**Results: density and elastic constant C33 of crystals that contain gallium**

The values of density and elastic constant C33 shown here for 6 crystals that contain gallium come from optB88-vdW calculations carried out in SIESTA 5.4.2.

| crystal | structure | density (g/cm³) | C33 (GPa) |
|---|---|---|---|
| GaF3 | R-3c | 4.65 | 148 |
| GaInAs2 | P-4m2 | 5.16 | 80 |
| GaInSb2 | P-4m2 | 5.30 | 62 |
| GaInS2 | P-6m2 | 4.19 | 44 |
| GaInS2 | R3m | 4.12 | 37 |
| GaP | P6_3/mmc | 3.35 | 22 |

A higher density tends to go with a higher elastic constant C33, although not in every case. Comparing GaInSb2 and GaF3 shows an exception. The density is higher for GaInSb2 (5.30 g/cm³) than for GaF3 (4.65 g/cm³). The elastic constant C33, however, is lower for GaInSb2 (62 GPa) than for GaF3 (148 GPa). Of all the entries, GaInSb2 comes out with the highest density (5.30 g/cm³) and GaP with the lowest density (3.35 g/cm³).